On the Debye temperature and lattice parameter a of crystals of the Cu3Au type

We calculated the Debye temperature and lattice parameter a of 16 crystals of the Cu3Au type with PBEsol, using VASP, and the results are given below.

```json
[
  {"crystal": "NaHg3", "elastic Debye temperature (K)": 105.1, "a (Å)": 4.5309},
  {"crystal": "Cd3Au", "elastic Debye temperature (K)": 133.7, "a (Å)": 4.2490},
  {"crystal": "LaHg3", "elastic Debye temperature (K)": 134.5, "a (Å)": 4.6744},
  {"crystal": "NaCd3", "elastic Debye temperature (K)": 168.5, "a (Å)": 4.4498},
  {"crystal": "ZrHg3", "elastic Debye temperature (K)": 185.1, "a (Å)": 4.3704},
  {"crystal": "LaY3", "elastic Debye temperature (K)": 201.7, "a (Å)": 5.0301},
  {"crystal": "NaZn3", "elastic Debye temperature (K)": 238.0, "a (Å)": 4.0784},
  {"crystal": "ZrCd3", "elastic Debye temperature (K)": 249.9, "a (Å)": 4.3437},
  {"crystal": "Mg3Cd", "elastic Debye temperature (K)": 261.8, "a (Å)": 4.4032},
  {"crystal": "LaGe3", "elastic Debye temperature (K)": 304.9, "a (Å)": 4.3780},
  {"crystal": "Zn3W", "elastic Debye temperature (K)": 382.6, "a (Å)": 3.8088},
  {"crystal": "Ni3Sb", "elastic Debye temperature (K)": 384.1, "a (Å)": 3.6810},
  {"crystal": "PdMo3", "elastic Debye temperature (K)": 427.5, "a (Å)": 3.9155},
  {"crystal": "TiNi3", "elastic Debye temperature (K)": 532.8, "a (Å)": 3.5579},
  {"crystal": "VRh3", "elastic Debye temperature (K)": 555.4, "a (Å)": 3.7554},
  {"crystal": "TiAl3", "elastic Debye temperature (K)": 614.7, "a (Å)": 3.9490}
]
```

A larger lattice parameter a tended to go with a lower Debye temperature. This did not hold for LaY3 and Cd3Au. LaY3 had a larger lattice parameter a (5.0301 Å, against 4.2490 Å for Cd3Au), and yet its Debye temperature was higher: 201.7 K against 133.7 K. TiAl3 and Ni3Sb likewise departed from the tendency. With 3.9490 Å, TiAl3 had a larger lattice parameter a than Ni3Sb, which had 3.6810 Å, but the Debye temperature of TiAl3 (614.7 K) was higher than that of Ni3Sb (384.1 K). The mean Debye temperature was 141.6 K for the 3 crystals that contain mercury, against 342.7 K for the rest. Along NaZn3 238.0 K, NaCd3 168.5 K, NaHg3 105.1 K, with one element stepping down its group, each step lowered the Debye temperature.